Minimum direct gaps calculated for crystals that contain boron

For 8 crystals that contain boron, we calculated the minimum direct gaps with HSEsol, using VASP. The results are collected in the table below. The calculations start from structures that had been relaxed with rev-vdW-DF2. Unlike the other columns, the mean atomic mass is fixed by the formula and was not calculated.

```
crystal	minimum direct gap (eV)	mean atomic mass (u)
AlBN2 (Pmmn)	4.974	16.45
BN (P6_3/mmc)	4.805	12.41
AlB2N3 (R-3c)	4.051	15.10
AlB5N6 (Pm)	3.860	13.76
GaB3As2N2 (Pmm2)	1.826	35.00
AlB3As2N2 (Pmm2)	1.621	29.66
AlB5As6 (Pm)	1.306	44.21
AlB5P6 (Pm)	1.222	22.24
```

In general, the minimum direct gap is smaller where the mean atomic mass is higher, with some exceptions. AlBN2 runs against this trend. Its mean atomic mass is higher than that of AlB5N6 (16.45 u against 13.76 u), yet its minimum direct gap is larger (4.974 eV against 3.860 eV).

GaB3As2N2 and AlB5P6 also depart from the trend. Although GaB3As2N2 has the higher mean atomic mass of the two, 35.00 u compared with 22.24 u, its minimum direct gap is larger, 1.826 eV against 1.222 eV. Taking only the 3 crystals that contain arsenic, the mean minimum direct gap comes to 1.584 eV. Over all other entries it is 3.782 eV.